13 point defects in crystals that contain nitrogen, change in volume per atom and distance to the site's neighbours. All values calculated with PBE in the unnamed code.

| crystal | crystal structure | defect | change in volume (%) | mean distance to neighbours (Å) |
|---|---|---|---|---|
| Hf2Ti4C3N3 | C2 | S-doped, cell of 36 atoms | 2.9 | 2.3998 |
| Ti3Si3N8 | P-6 | Sb-doped, cell of 42 atoms | 2.9 | 2.0743 |
| VW2N3 | Amm2 | 10% Sn | 2.4 | 2.3428 |
| ZrHfN2 | C2/m | 25% C | 1.9 | 2.2846 |
| HfNb3C2N2 | P-6m2 | B-doped, cell of 32 atoms | 1.0 | 2.2759 |
| Sr6GaN5 | P6_3/mcm | C-doped, cell of 24 atoms | 0.9 | 1.9680 |
| TaNbN2 | Imm2 | 5% B | 0.7 | 2.2490 |
| TaN | WC type | C-doped, cell of 36 atoms | 0.3 | 2.2327 |
| TaWN2 | Pmm2 | 16.7% C | 0.3 | 2.2091 |
| NbMo3C2N2 | P3m1 | O-doped, +1.2% biaxial strain in the (0001) plane, cell of 32 atoms | 0.2 | 2.2742 |
| Zr2CN | P4/mmm | 4.17% Hf | -0.1 | 2.3317 |
| YInN2 | Imm2 | Cd-doped, cell of 32 atoms | -0.3 | 2.4735 |
| Hf3TiN4 | C2/m | V-doped, +1.5% biaxial strain in the (010) plane, cell of 32 atoms | -0.7 | 2.2380 |

The data show no clear dependence of change in volume per atom on distance to the site's neighbours. Although ZrHfN2 with 25% C and O-doped NbMo3C2N2 are nearly equal in distance to the site's neighbours, at 2.2846 Å and 2.2742 Å, their change in volume per atom differs clearly, at 1.9 % and 0.2 %. Of the crystals listed, Cd-doped YInN2 has the largest distance to the site's neighbours and C-doped Sr6GaN5 the smallest.